For 11 crystals of space group R3m, the density and mean nearest-neighbour distance were computed with MACE-MPA-0+D3(BJ) using MACE 0.3.16, and the results are collected in the following table. No calculation is involved in the mean atomic mass, which is determined by the formula.

\begin{tabular}{lrrr}
\hline
crystal & density (g/cm³) & mean nearest-neighbour distance (Å) & mean atomic mass (u) \\
\hline
InTl3CdAs4Se & 6.83 & 2.664 & 121.9 \\
InSbTe2S & 6.24 & 2.849 & 104.8 \\
Sb2Te2S & 6.21 & 2.904 & 106.2 \\
MgZn2In2O6 & 5.58 & 2.011 & 43.7 \\
Ta2WMoO11 & 5.45 & 1.835 & 54.5 \\
ZnInPTe & 5.21 & 2.471 & 84.7 \\
Y3Sc4N7 & 5.11 & 2.315 & 38.9 \\
YSc3AlN5 & 4.74 & 2.221 & 32.1 \\
Zn5Se2S3 & 4.64 & 2.361 & 58.1 \\
GaIn4P5 & 4.57 & 2.503 & 68.4 \\
Zn3Be2Se2S3 & 4.19 & 2.263 & 46.8 \\
\hline
\end{tabular}

In general, the mean atomic mass is higher where the mean nearest-neighbour distance is larger. This does not hold for Y3Sc4N7 compared with Ta2WMoO11. With a larger mean nearest-neighbour distance, 2.315 Å versus 1.835 Å, Y3Sc4N7 nonetheless has a lower mean atomic mass, 38.9 u versus 54.5 u. The mean nearest-neighbour distances range from 1.835 Å for Ta2WMoO11 to 2.904 Å for Sb2Te2S.